The table lists the band gap, ionisation energy and electron affinity of 10 films that contain silicon. All values were calculated with r2SCAN in VASP.

\begin{tabular}{lrrrrr}
\hline
crystal & crystal structure & film & band gap (eV) & ionisation energy (eV) & electron affinity (eV) \\
\hline
SiGeO4(001) & C2 & 12.7 Å & 3.7 & 8.36 & 4.705 \\
SiO2(110) & I-42d & 7.1 Å & 4.3 & 8.33 & 4.041 \\
SiC(11-20) & wurtzite & 7.7 Å, H-capped & 3.5 & 5.34 & 1.877 \\
MgSiO3(0001) & R-3 & 13.7 Å & 4.6 & 5.20 & 0.625 \\
SiGe(100) & Ama2 & 3.9 Å, H-capped & 2.4 & 5.14 & 2.779 \\
Si3Ge2(001) & C2/m & 10.7 Å, H-capped & 1.5 & 5.01 & 3.527 \\
Si5Ge(100) & Imm2 & 7.8 Å, H-capped & 1.4 & 4.83 & 3.419 \\
SiGe2(101) & I4\_1/amd & 11.6 Å, H-capped & 1.2 & 4.55 & 3.322 \\
Si3Sn(100) & P2/m & 17.1 Å, H-capped & 0.5 & 4.46 & 3.926 \\
Si5Sn(010) & Imm2 & 17.8 Å, H-capped & 0.7 & 4.37 & 3.652 \\
\hline
\end{tabular}

In most pairs of crystals, the one with the larger band gap also has the higher ionisation energy. Check MgSiO3(0001) and SiGeO4(001) for yourself. MgSiO3(0001) has the larger band gap (4.6 eV, against 3.7 eV for SiGeO4(001)), yet its ionisation energy (5.20 eV) is lower than that of SiGeO4(001) (8.36 eV). For MgSiO3(0001), the band gap is 4.6 eV. No other crystal here reaches that. At the other end stands Si3Sn(100), with 0.5 eV.